# Calculated volume per atom, density and minimum direct gap of crystals of space group I4/m

Using VASP 6.6.1, I obtained the volume per atom, density and minimum direct gap of 7 crystals of space group I4/m at the PBEsol level. These calculated values are listed in the table.

```
crystal,volume per atom (Å³),density (g/cm³),minimum direct gap (eV)
HfO2,13.880,8.394,4.428
Sr2ZrHfO6,13.591,6.609,3.915
Ca2ZrHfO6,12.879,5.749,3.907
Sr2YTaO6,13.959,6.437,3.896
Sr2NbAlO6,11.718,5.543,3.048
Mg2ZrHfO6,12.203,5.638,2.041
HfSnO3,16.038,7.148,1.474
```

On the whole, the density rises with the volume per atom: where the volume per atom is larger, the density is mostly higher too. An exception is Sr2YTaO6: its volume per atom of 13.959 Å³ is larger than that of HfO2 (13.880 Å³), but its density is lower, 6.437 g/cm³ compared with 8.394 g/cm³. Dividing the mean atomic mass in u by the volume per atom in Å³ gives the density in u/Å³, and a factor of 1.6605 converts this to g/cm³. Although the volume per atom is almost equal for HfO2 (13.880 Å³) and Sr2YTaO6 (13.959 Å³), the density is 8.394 g/cm³ for the former and 6.437 g/cm³ for the latter.